Here I report calculated maximum gap near the Fermi level and distance to the site's neighbours for 12 point defects in crystals that contain selenium. All values come from PBEsol calculations carried out in VASP.

| crystal | crystal structure | defect | max. gap near the Fermi level (eV) | mean distance to neighbours (Å) |
|---|---|---|---|---|
| K2Se | I4/mmm | Cl-doped, +1.5% biaxial strain in the (001) plane, cell of 24 atoms | 1.8 | 3.4427 |
| MoSe2 | – | 8.33% V, sheet | 1.5 | 2.4666 |
| K3SbSe4 | R3c | P-doped, cell of 32 atoms | 0.9 | 2.4438 |
| ScSb3Te2Se4 | – | Ge-doped, sheet, cell of 20 atoms | 0.8 | 2.9274 |
| Cd4SeS3 | P3m1 | Cu-doped, cell of 32 atoms | 0.7 | 2.3201 |
| Cd2SeS | R3m | 14.3% As, −3% biaxial strain in the (0001) plane | 0.5 | 2.5448 |
| Sb4Te3Se3 | – | 25% Sn, sheet | 0.4 | 2.9159 |
| Zn4TeSeS2 | Pmm2 | 25% Cl, −3% biaxial strain in the (010) plane | 0.4 | 2.5662 |
| Cd3Te2Se | Imm2 | 10% Sb | 0.3 | 2.7344 |
| Zn5HgTe4Se2 | P3m1 | P-doped, cell of 36 atoms | 0.3 | 2.4082 |
| Mg3Pb3SeS5 | P3m1 | Bi-doped, cell of 48 atoms | 0.3 | 2.9032 |
| Zn2CdHgTe2Se2 | Pm | 25% Sb | 0.2 | 2.9459 |

At the upper end of the distance to the site's neighbours values lies Cl-doped K2Se with 3.4427 Å. At the lower end lies Cu-doped Cd4SeS3 with 2.3201 Å. Sorting the crystals by distance to the site's neighbours reveals no clear pattern in the maximum gap near the Fermi level.